Calculated change in volume per atom and distance to the site's neighbours across oxygen-doped crystals that contain nitrogen

Covered here: 7 oxygen-doped crystals that contain nitrogen, each with its change in volume per atom and distance to the site's neighbours as calculated by LDA in Quantum ESPRESSO.

| crystal | crystal structure | defect | change in volume (%) | mean distance to neighbours (Å) |
|---|---|---|---|---|
| Si3N4 | P31c | O-doped, cell of 28 atoms | 1.263 | 1.8038 |
| GaAl3N4 | P3m1 | O-doped, cell of 32 atoms | 1.018 | 1.9441 |
| GaInN2 | P3m1 | O-doped, +0.75% biaxial strain in the (0001) plane, cell of 36 atoms | 0.481 | 2.1021 |
| GaIn2N3 | P3m1 | O-doped, cell of 36 atoms | 0.310 | 2.1159 |
| AlIn3N4 | P3m1 | O-doped, cell of 32 atoms | 0.613 | 2.1615 |
| Ta2CN | Pmma | O-doped, cell of 32 atoms | -0.094 | 2.2640 |
| YSc2N3 | I4/mmm | O-doped, cell of 30 atoms | -0.378 | 2.3167 |

O-doped YSc2N3 has the largest distance to the site's neighbours in the table, at 2.3167 Å, and O-doped Si3N4 the smallest, at 1.8038 Å. Across the table, distance to the site's neighbours mostly falls as change in volume per atom increases, so a larger change in volume per atom tends to mean a smaller distance to the site's neighbours. O-doped AlIn3N4 and O-doped GaInN2 run against this tendency: O-doped AlIn3N4 has the larger change in volume per atom of the two (0.613 % against 0.481 %), yet its distance to the site's neighbours is larger (2.1615 Å against 2.1021 Å).